**Computed volume per atom and minimum direct gap for crystals that contain sulfur**

We calculated the volume per atom and minimum direct gap of 11 crystals that contain sulfur with vdW-DF-cx, using SIESTA 5.4.2, and collected the results in this table.

| crystal | structure | volume per atom (Å³) | minimum direct gap (eV) |
|---|---|---|---|
| Mg5Zn3Se7S | R3m | 25.274 | 1.70 |
| AlAgS2 | I-42d | 21.336 | 2.03 |
| Zn2SeS | P-4m2 | 21.035 | 1.74 |
| K2S | antifluorite | 33.768 | 2.69 |
| MgPbS2 | R3m | 28.669 | 1.74 |
| BaS | rock salt | 32.349 | 2.36 |
| Mo2SeS3 | P3m1 | 18.284 | 1.36 |
| BaS | zinc blende | 42.589 | 3.61 |
| MoSeS | P-3m1 | 18.997 | 1.57 |
| HfS2 | CdI2 type | 21.848 | 1.75 |
| ZrHfS4 | P2_1/m | 19.671 | 0.93 |

The volume per atom ranges from 18.284 Å³ for Mo2SeS3 up to 42.589 Å³ for BaS (zinc blende). Crystals with a larger volume per atom tend to have a larger minimum direct gap as well. MgPbS2 doesn't follow this tendency: its volume per atom is larger than that of AlAgS2 (28.669 Å³ against 21.336 Å³), yet its minimum direct gap is smaller (1.74 eV against 2.03 eV).